The table below lists mean nearest-neighbour distance and band gap for 12 sheets that contain gallium. All values are calculated, using LDA in SIESTA.

```
crystal       mean nearest-neighbour distance (Å)  band gap (eV)
Ga2TeSe2                                     2.59            0.0
Ga3Tl3Te2Se4                                 2.55            1.0
GaInTeSe                                     2.60            1.2
GaIn3Te2Se2                                  2.63            1.3
GaInTe2                                      2.66            1.5
AlGa5Te3Se3                                  2.49            1.5
Al4Ga2Te3Se3                                 2.51            1.6
Ga6Te3Se2S                                   2.46            1.6
GaIn3Se3S                                    2.51            1.8
Al5GaTe2Se4                                  2.49            1.8
Ga2In6Se3S5                                  2.47            1.9
Ga5InSe4S2                                   2.41            2.1
```

If you sort by mean nearest-neighbour distance, the band gap mostly drops as you go. A larger mean nearest-neighbour distance tends to mean a smaller band gap. It doesn't hold for every pair. GaInTe2 has a mean nearest-neighbour distance of 2.66 Å and Ga3Tl3Te2Se4 one of 2.55 Å. Still, the band gap of GaInTe2 (1.5 eV) is larger than that of Ga3Tl3Te2Se4 (1.0 eV). I split the table. The 9 crystals that contain tellurium average 1.3 eV in band gap. The remaining ones average 1.9 eV.